Volume per atom and density for a set of crystals that contain oxygen

For 10 crystals that contain oxygen, the volume per atom and density given below were obtained from PBE calculations carried out in the unnamed code. No calculation is needed for the mean atomic mass, which follows from the composition given by the formula.

| crystal | mean atomic mass (u) | volume per atom (Å³) | density (g/cm³) |
|---|---|---|---|
| GdO (Imm2) | 86.62 | 19.6 | 7.32 |
| SrHf2O5 (Cmcm) | 65.57 | 15.6 | 6.97 |
| KHfO2 (Pmmm) | 62.40 | 17.1 | 6.07 |
| Ti3BiO3 (P-6m2) | 57.23 | 18.6 | 5.12 |
| MgBe2Te2O (P6/mmm) | 52.25 | 24.4 | 3.56 |
| SrO (Cmcm) | 51.81 | 19.6 | 4.40 |
| Zn3S2O (I-4m2) | 46.04 | 17.2 | 4.45 |
| YNb2O5 (P6/mmm) | 44.34 | 18.7 | 3.94 |
| CuO (P2_1/c) | 39.77 | 11.3 | 5.84 |
| Al2O3 (Pnnm) | 20.39 | 13.8 | 2.45 |

Among these crystals, GdO has the highest density (7.32 g/cm³) and Al2O3 the lowest density (2.45 g/cm³). A higher mean atomic mass is, for most entries, accompanied by a higher density. One exception concerns MgBe2Te2O and CuO. The mean atomic mass is higher for MgBe2Te2O (52.25 u) than for CuO (39.77 u), whereas the density is lower for MgBe2Te2O (3.56 g/cm³) than for CuO (5.84 g/cm³). The lower density of MgBe2Te2O compared with CuO, despite its heavier atoms, follows from its volume per atom of 24.4 Å³, against 11.3 Å³. Density being mean atomic mass over volume per atom, no other factor is involved.